The table below gives the lattice parameter c, lattice parameter b and volume per atom of 8 crystals of space group Ccce that contain tin. All values were calculated with PBEsol in VASP 6.6.1.

```
crystal   c (Å)  b (Å)  volume per atom (Å³)
NiSn4    6.2397  11.39                 22.22
CuSn4    6.2772  11.83                 23.34
IrSn4    6.3240  11.31                 22.75
PtSn4    6.3902  11.43                 23.48
PdSn4    6.4098  11.44                 23.56
AuSn4    6.4488  11.74                 24.80
AgSn4    6.4506  11.76                 24.90
GaSn4    6.5310  12.21                 25.69
```

In most cases, the crystals with a larger lattice parameter c are also those with a larger volume per atom. One exception is IrSn4. Its lattice parameter c is larger than that of CuSn4 (6.3240 Å against 6.2772 Å), and still its volume per atom, at 22.75 Å³, is smaller than that of CuSn4, at 23.34 Å³. No crystal in the table exceeds the volume per atom of GaSn4, which is 25.69 Å³, and none falls below that of NiSn4, which is 22.22 Å³.